Calculated values: density of states near the Fermi level, formation energy and mean nearest-neighbour distance of crystals that contain tantalum

Below are 8 crystals that contain tantalum with their density of states near the Fermi level, formation energy and mean nearest-neighbour distance. The values come from calculations with PBE, run in ABINIT. The mean atomic mass comes from the chemical formula, not from the calculations.

\begin{tabular}{lrrrrr}
\hline
crystal & structure & mean atomic mass (u) & DOS within 0.2 eV of the Fermi level (states/eV per atom) & formation energy (eV/atom) & mean nearest-neighbour distance (Å) \\
\hline
TaPtIrW & Pmm2 & 188 & 0.689 & -0.418 & 2.7744 \\
TaCu2Ir & P4/mmm & 125 & 0.946 & -0.047 & 2.6494 \\
TaCo2Ru & P4/mmm & 100 & 1.080 & -0.198 & 2.6366 \\
TaW3 & Ama2 & 183 & 0.646 & 0.041 & 2.6354 \\
TaP & WC type & 106 & 0.156 & -0.951 & 2.5408 \\
TaAlWC & R3m & 101 & 0.745 & -0.192 & 2.3168 \\
Ta3NbC4 & P4/mmm & 85 & 0.316 & -0.647 & 2.2292 \\
MgTaO3 & cubic perovskite & 51 & 0.307 & -2.217 & 2.1613 \\
\hline
\end{tabular}

The formation energy is highest for TaW3 (0.041 eV/atom) and lowest for MgTaO3 (-2.217 eV/atom). Most pairs of crystals follow one pattern. The one with the higher density of states near the Fermi level also has the higher formation energy. TaCo2Ru and TaW3 go against this. The density of states near the Fermi level of TaCo2Ru is higher, 1.080 states/eV per atom against 0.646 states/eV per atom. Yet its formation energy is lower, -0.198 eV/atom against 0.041 eV/atom. The 3 crystals that contain tungsten have a mean formation energy of -0.190 eV/atom. The rest average -0.812 eV/atom.